Calculated mean nearest-neighbour distance and surface energy across films that contain nitrogen

Listed below are 11 films that contain nitrogen, each with its mean nearest-neighbour distance and surface energy as calculated with PET-OMat-S in UPET 0.3.1.

| crystal | crystal structure | film | mean nearest-neighbour distance (Å) | surface energy (J/m²) |
|---|---|---|---|---|
| NbN(110) | zinc blende | 16.8 Å | 2.038 | 0.3 |
| Ti5VN6(100) | C2/m | 6.3 Å | 2.057 | 1.0 |
| GaIn2N3(11-20) | P3m1 | 3.4 Å | 1.960 | 1.0 |
| InN(10-10) | wurtzite | 6.1 Å | 2.091 | 1.1 |
| MgGeN2(010) | Pna2_1 | 13.3 Å | 1.902 | 1.6 |
| MgAl2N2(11-20) | R-3m | 9.1 Å | 1.940 | 1.8 |
| TaW2N3(10-10) | P-62m | 4.3 Å | 2.097 | 2.0 |
| VMnN(110) | I4_1md | 4.2 Å | 1.860 | 2.1 |
| Zr2NbN3(10-10) | P-3m1 | 8.4 Å | 2.138 | 2.2 |
| CrN(11-20) | P6_3/mmc | 6.6 Å | 1.922 | 2.3 |
| Ti2N(100) | rutile | 14.9 Å | 2.064 | 2.6 |

At the top of the range in surface energy stands Ti2N(100) with 2.6 J/m², while NbN(110), with 0.3 J/m², sits at the bottom. Here the surface energy and the mean nearest-neighbour distance appear to vary independently of each other.